# Density, formation energy and volume per atom of crystals of space group P3m1 that contain sulfur

We ran r2SCAN+D3(BJ) calculations in VASP for 15 crystals of space group P3m1 that contain sulfur. The table shows the resulting density, formation energy and volume per atom. The mean atomic mass was not computed. It is taken from each formula. These results say nothing about whether all the crystals can be made. Some exist only in calculations.

| crystal | density (g/cm³) | formation energy (eV/atom) | mean atomic mass (u) | volume per atom (Å³) |
|---|---|---|---|---|
| W3MoSeS7 | 7.2 | −0.96 | 79.2 | 18.2 |
| ReMo3Se2S6 | 6.2 | −0.81 | 68.7 | 18.3 |
| MoSeS | 6.0 | −0.89 | 69.0 | 19.1 |
| NbMo3Se3S5 | 5.6 | −0.97 | 64.8 | 19.2 |
| TaMoSeS3 | 6.5 | −1.07 | 75.3 | 19.3 |
| Re2Mo2Se7S | 8.0 | −0.47 | 95.8 | 19.9 |
| Re2W2Se7S | 9.2 | −0.41 | 110.4 | 20.0 |
| Pt4Se5S3 | 8.8 | −0.46 | 105.9 | 20.1 |
| W2TeSe2S | 9.1 | −0.53 | 114.2 | 20.9 |
| Ge4TeSe4S3 | 5.2 | −0.17 | 69.2 | 22.2 |
| HfSnSeS3 | 5.6 | −1.19 | 78.7 | 23.4 |
| Ge2Sn2TeSe4S3 | 5.3 | −0.26 | 76.9 | 23.9 |
| Na4Ga4Se7S | 3.9 | −0.19 | 59.7 | 25.6 |
| Zr5TeSe8S | 5.4 | −1.55 | 83.2 | 25.7 |
| Sn4Te3Se3S2 | 5.8 | −0.31 | 96.6 | 27.6 |

The mean atomic mass and the density mostly go together: a higher mean atomic mass usually means a higher density. Zr5TeSe8S is an exception. Its mean atomic mass is higher than that of ReMo3Se2S6 (83.2 u against 68.7 u), but its density is lower (5.4 g/cm³ against 6.2 g/cm³). The volume per atom of Zr5TeSe8S is 25.7 Å³, and that of ReMo3Se2S6 is 18.3 Å³. This is why Zr5TeSe8S is less dense despite its heavier atoms. Density is mean atomic mass divided by volume per atom. The density is highest for Re2W2Se7S, with 9.2 g/cm³, and lowest for Na4Ga4Se7S, with 3.9 g/cm³.